**Crystals that contain vanadium and their mean nearest-neighbour distance, transverse speed of sound and elastic constant C44**

The table below lists the mean nearest-neighbour distance, transverse speed of sound and elastic constant C44 of 17 crystals that contain vanadium, as calculated with CHGNet 0.3.0 in the chgnet package.

```
crystal                   mean nearest-neighbour distance (Å)  transverse speed of sound (km/s)  C44 (GPa)
VN (rock salt)                                          2.063                               1.4          2
HfV (CsCl type)                                         2.852                               1.3         17
VRu (CsCl type)                                         2.609                               1.5         18
ZrV (CsCl type)                                         2.882                               2.0         24
TaVO4 (I-4m2)                                           2.001                               2.4         24
VMn (CsCl type)                                         2.493                               2.1         30
Ba2VBiO6 (P4/mmm)                                       2.193                               2.7         36
Sr3HfVO7 (I4mm)                                         2.130                               3.1         46
V3GeS4O (P-6m2)                                         2.228                               2.9         47
MgVO3 (cubic perovskite)                                2.057                               3.5         54
Ba2VNiO6 (P4/mmm)                                       2.102                               2.9         57
Ba2VFeO6 (P4/mmm)                                       2.124                               3.2         66
Sr2ScVO6 (I4/m)                                         2.074                               3.8         70
VPbNO2 (P4/mmm)                                         2.101                               2.9         72
Ca2VGeO6 (P4/mmm)                                       2.050                               3.9         78
Sr2VGaO6 (Fm-3m)                                        2.086                               3.4         79
Sr2VAlO6 (Fm-3m)                                        2.076                               3.8         90
```

Of all the entries, Sr2VAlO6 shows the highest elastic constant C44 (90 GPa) and VN the lowest (2 GPa). A higher transverse speed of sound is usually accompanied by a higher elastic constant C44 in this table. Not every pair follows the trend. MgVO3, whose transverse speed of sound is higher than that of VPbNO2 (3.5 km/s versus 2.9 km/s), has an elastic constant C44 of 54 GPa, which is lower than the 72 GPa found for VPbNO2.